So what we're looking at is density, density of states near the Fermi level, volume per atom and formation energy for 11 crystals that contain molybdenum, all calculated with PBEsol in VASP 6.6.1.

```
crystal   structure  density (g/cm³)  DOS within 0.2 eV of the Fermi level (states/eV per atom)  volume per atom (Å³)  formation energy (eV/atom)
ZrHfMoN3       I4mm           10.192                                                       0.45                 11.07                     -1.4447
ZrMoCN        P-3m1            7.801                                                       0.58                 11.34                     -0.5357
VMoO5          Amm2            4.410                                                       0.40                 12.20                     -2.1442
MoSiGe         Fdd2            7.740                                                       0.30                 14.06                     -0.3027
Hf3MoN2        Amm2           12.886                                                       0.47                 14.16                     -1.1729
Pt6WMo2        C2/m           19.148                                                       0.55                 14.90                     -0.3955
HfMoP2         Imm2            8.912                                                       0.19                 15.67                     -1.0097
TaMo3          Immm           12.278                                                       0.46                 15.85                     -0.1232
TaWMoAs3       P3m1           11.650                                                       0.51                 16.28                     -0.2549
ZrMoS5         I4mm            2.381                                                       0.52                 34.61                     -0.4577
ZrMoSe5        I4mm            3.442                                                       0.63                 40.12                     -0.2322
```

- There's a tendency here. Where the formation energy is higher, the volume per atom is usually larger as well.
- Not every crystal fits, though. MoSiGe has a formation energy of -0.3027 eV/atom against -1.0097 eV/atom for HfMoP2, but its volume per atom, at 14.06 Å³, is smaller than the 15.67 Å³ of HfMoP2.
- We can write down one more exception with ZrMoCN and Hf3MoN2. The formation energy is higher for ZrMoCN, -0.5357 eV/atom compared with -1.1729 eV/atom for Hf3MoN2. For volume per atom, though, the value of ZrMoCN, 11.34 Å³, is smaller than the value of Hf3MoN2, 14.16 Å³.
- For the volume per atom, the 4 crystals that contain zirconium give a mean of 24.29 Å³, and all the others a mean of 14.73 Å³.
- The volume per atom spans from 11.07 Å³ for ZrHfMoN3 up to 40.12 Å³ for ZrMoSe5.